Here are 11 crystals of three elements with their minimum optical phonon frequency, elastic constant C44 and elastic constant C11, all calculated with PET-MAD-S 1.6 in UPET 0.3.1.

```
crystal         structure  min. optical phonon at Γ (cm⁻¹)  C44 (GPa)  C11 (GPa)
BaMg2Pb            P4/mmm                            72.52      24.85       33.8
NaZn3Al            P6/mmm                            69.35      10.14       81.9
CuPt2Pb           Heusler                            58.06       3.76       84.3
Cu3AsS3               R3c                            31.09      18.85       85.0
YCdPd        half-Heusler                           111.91       5.53       98.0
Ca2ClF3               R3m                           102.28      24.03       98.5
Zn4Sb2S            P4/mmm                          -122.13      24.11      107.8
Al4P3N                R3m                            95.44      50.53      158.7
YAlN2                P3m1                           176.36      35.69      198.3
HfPbO3   cubic perovskite                          -134.19      70.71      337.7
Sc2AlN3            I4/mmm                            82.84     197.69      444.5
```

The minimum optical phonon frequency is highest for YAlN2, at 176.36 cm⁻¹, and lowest for HfPbO3, at -134.19 cm⁻¹. I see no clear relation between the minimum optical phonon frequency and the elastic constant C11 in this table.

A negative phonon frequency in this table stands for an imaginary frequency. It indicates that the structure does not remain stable in this form.